Each row is one of 9 point defects in crystals that contain phosphorus. The columns hold gap between filled and empty levels and change in volume per atom. The values come from PBEsol calculations run in the unnamed plane-wave code.

\begin{tabular}{lrrrr}
\hline
crystal & crystal structure & defect & gap between filled and empty levels (eV) & change in volume (\%) \\
\hline
GaP & zinc blende & Sc-doped, cell of 32 atoms & 1.4 & 1.7 \\
AuPO4 & C2/c & 12.5\% Se & 1.2 & 13.4 \\
Al2In5P7 & R3m & Ga-doped, cell of 42 atoms & 1.0 & 0.0 \\
Al2AsP & P3m1 & N-doped, cell of 48 atoms & 0.5 & -2.6 \\
CdGeP2 & I-42d & Ti-doped, cell of 32 atoms & 0.1 & -0.5 \\
BaSrCd4P4 & C2/m & Ge-doped, cell of 30 atoms & 0.0 & 0.7 \\
BP & wurtzite & 2.78\% Sn & 0.0 & 2.5 \\
CuPN2 & I-42d & Al-doped, cell of 32 atoms & 0.0 & 1.9 \\
Al3InAs3P & Pm & Pb-doped, cell of 32 atoms & 0.0 & 2.5 \\
\hline
\end{tabular}

In this table, gap between filled and empty levels and change in volume per atom show no clear relation.